For 9 films with (111) faces that contain gold, surface energy and mean nearest-neighbour distance were calculated with UPET at the PET-OMAD-S level, and the results are collected below.

```
crystal     crystal structure    film  surface energy (J/m²)  mean nearest-neighbour distance (Å)
Au(111)                   fcc   7.0 Å                  0.977                               2.8826
AgAu3(111)         Cu3Au type   7.0 Å                  0.992                               2.8704
Au3Pd(111)         Cu3Au type   9.5 Å                  1.135                               2.8190
Ti3Au(111)         Cu3Au type  11.6 Å                  1.884                               2.8176
LiAu3(111)         Cu3Au type   9.2 Å                  0.922                               2.7901
NiAu3(111)         Cu3Au type   9.1 Å                  1.164                               2.7150
Cu3Au(111)         Cu3Au type   8.6 Å                  1.383                               2.5787
Ga2Au(111)       antifluorite   3.5 Å                  0.607                               2.5621
Al2Au(111)       antifluorite   6.9 Å                  1.066                               2.5602
```

Ranked by surface energy, Ti3Au(111) stands at the top with 1.884 J/m² and Ga2Au(111) at the bottom with 0.607 J/m². Here, mean nearest-neighbour distance seems unrelated to surface energy.